The volume per atom, effective electron mass and transverse speed of sound of crystals that contain tellurium from calculation

The table lists the calculated volume per atom, effective electron mass and transverse speed of sound of 6 crystals that contain tellurium, obtained with BLYP+D3(BJ) in SIESTA.

| crystal | volume per atom (Å³) | electron mass (mₑ) | transverse speed of sound (km/s) |
|---|---|---|---|
| Zn3TeSeS (Imm2) | 23.8 | 0.107 | 2.142 |
| ZnTe (P6_222) | 25.2 | 0.071 | 2.260 |
| MgTe (rock salt) | 25.3 | 0.202 | 2.871 |
| Mg3TeSeS (Imm2) | 26.5 | 0.231 | 2.097 |
| Cd3TeSeS (Imm2) | 29.5 | 0.068 | 1.429 |
| Mg2ZnCdTe4 (P3m1) | 32.2 | 0.128 | 1.626 |

Of all entries, MgTe has the highest transverse speed of sound and Cd3TeSeS the lowest transverse speed of sound, with 2.871 km/s and 1.429 km/s. Where the volume per atom is larger, the transverse speed of sound is mostly lower. One exception is MgTe, whose volume per atom (25.3 Å³) is larger than that of Zn3TeSeS (23.8 Å³) while its transverse speed of sound (2.871 km/s) is higher than that of Zn3TeSeS (2.142 km/s). The volume per atom of ZnTe (25.2 Å³) is close to that of MgTe (25.3 Å³), whereas their transverse speed of sound differs clearly, at 2.260 km/s and 2.871 km/s.